Table of formation energy and bulk modulus for crystals of space group I4/mmm that contain bismuth

The table lists the formation energy and bulk modulus of 7 crystals of space group I4/mmm that contain bismuth, calculated with PBE in VASP 6.6.1. The column of mean atomic mass follows from the chemical formula and was not calculated.

\begin{tabular}{lrrr}
\hline
crystal & mean atomic mass (u) & formation energy (eV/atom) & bulk modulus (GPa) \\
\hline
Bi2SeO2 & 105.8 & -0.98 & 76.79 \\
Bi2TeO2 & 115.5 & -0.90 & 71.04 \\
PtBi2 & 204.3 & -0.11 & 51.10 \\
Sr4Bi2O & 112.1 & -1.49 & 38.02 \\
Ca2Bi & 96.4 & -0.77 & 31.33 \\
Li4MgBi3 & 84.9 & -0.34 & 30.89 \\
K5Ca2Bi3 & 90.3 & -0.54 & 15.60 \\
\hline
\end{tabular}

The highest bulk modulus in the table belongs to Bi2SeO2, the lowest bulk modulus to K5Ca2Bi3. As a tendency, the mean atomic mass is higher in those crystals whose bulk modulus is higher.

Bi2SeO2 and PtBi2 go against this tendency: Bi2SeO2 has the higher bulk modulus of the two (76.79 GPa against 51.10 GPa), yet its mean atomic mass, 105.8 u, is lower than that of PtBi2, 204.3 u. Taking the 3 crystals that contain oxygen as a group, their mean bulk modulus is 61.95 GPa, against 32.23 GPa for all others.